Calculations with PBEsol in the unnamed code were carried out for 7 films that contain iridium. The table lists the resulting surface energy, density of states near the Fermi level and work function.

```
crystal        crystal structure    film  surface energy (J/m²)  DOS within 0.2 eV of the Fermi level (states/eV per atom)  work function (eV)
IrRu(100)                   C2/m  13.2 Å                    2.8                                                      1.057               5.375
IrO2(110)               I4_1/amd   4.1 Å                    1.9                                                      0.933               5.251
PtIrSiGe(010)             Pmc2_1  12.2 Å                    2.1                                                      0.211               4.918
AgIrSi2(100)              Pmn2_1   5.4 Å                    1.5                                                      0.395               4.458
In2Ir(110)          antifluorite   4.5 Å                    1.1                                                      0.599               4.313
Ga3Ir(100)              P4_2/mnm   6.5 Å                    1.6                                                      0.475               4.312
LaIrP(110)                I4_1md   7.3 Å                    1.2                                                      0.491               3.495
```

The highest surface energy in the table belonged to IrRu(100), at 2.8 J/m², and the lowest to In2Ir(110), at 1.1 J/m². As a rule, where the work function was larger, the surface energy was higher too. IrO2(110) and PtIrSiGe(010) went against this trend. IrO2(110) had the larger work function of the two (5.251 eV against 4.918 eV), yet its surface energy was lower: 1.9 J/m² against 2.1 J/m².